I calculated the volume per atom and formation energy of 7 crystals that contain rhodium with PBE in Quantum ESPRESSO, and the table below lists the results. The column with mean atomic mass is taken from the formula, not from any calculation.

\begin{tabular}{lrrrr}
\hline
crystal & structure & volume per atom (Å³) & mean atomic mass (u) & formation energy (eV/atom) \\
\hline
PdRh3 & Cu3Au type & 14.39 & 104 & 0.098 \\
HfGaRh & P-62m & 16.89 & 117 & -0.813 \\
Al2CuRh & Heusler & 13.49 & 55 & -0.618 \\
La2ZnRh & P4/mmm & 24.98 & 112 & -0.469 \\
Al2RhRu & Pm & 13.49 & 64 & -0.898 \\
RhRu5 & P-3m1 & 13.83 & 101 & -0.002 \\
PtRhO4 & Pmmm & 10.98 & 60 & -0.604 \\
\hline
\end{tabular}

The volume per atom ranges from 10.98 Å³ for PtRhO4 to 24.98 Å³ for La2ZnRh. There is a tendency for the volume per atom to be larger in crystals whose mean atomic mass is higher, but it does not hold for every pair. HfGaRh does not fit this: its mean atomic mass is higher than that of La2ZnRh (117 u against 112 u), yet its volume per atom is smaller (16.89 Å³ against 24.98 Å³).